### Table of density of states near the Fermi level, density, Fermi velocity and mean nearest-neighbour distance for crystals that contain nitrogen

Here you find 10 crystals that contain nitrogen. For each of them, the density of states near the Fermi level, density, Fermi velocity and mean nearest-neighbour distance were calculated with WC in GPAW, and the table shows the results.

| crystal | structure | DOS within 0.2 eV of the Fermi level (states/eV per atom) | density (g/cm³) | mean Fermi velocity (×10⁵ m/s) | mean nearest-neighbour distance (Å) |
|---|---|---|---|---|---|
| HfN | rock salt | 0.3 | 13.9 | 10.870 | 2.26 |
| ZrHfN2 | P4/mmm | 0.3 | 10.6 | 10.394 | 2.26 |
| ZnCuN | half-Heusler | 0.2 | 7.3 | 2.385 | 2.19 |
| TaN | NiAs type | 0.2 | 15.4 | 4.315 | 2.20 |
| ZnAgN | half-Heusler | 0.2 | 7.9 | 3.043 | 2.34 |
| VN | NiAs type | 0.5 | 6.3 | 2.682 | 2.06 |
| VN | zinc blende | 1.1 | 5.1 | 2.347 | 1.90 |
| NbN | NiAs type | 0.2 | 8.5 | 4.743 | 2.19 |
| TaZnN2 | P-6m2 | 0.4 | 10.8 | 3.518 | 2.17 |
| HfTiN2 | P4/mmm | 0.4 | 10.0 | 7.573 | 2.19 |

If you compare the Fermi velocity and the density column, you will see that a higher Fermi velocity mostly goes with a higher density. One exception is ZrHfN2, whose Fermi velocity of 10.394 ×10⁵ m/s is higher than the 4.315 ×10⁵ m/s of TaN, whilst its density, 10.6 g/cm³, is lower than 15.4 g/cm³. The series VN (NiAs type) 6.3 g/cm³, NbN 8.5 g/cm³, TaN 15.4 g/cm³ replaces one element by the next one down its group, and each replacement raises the density.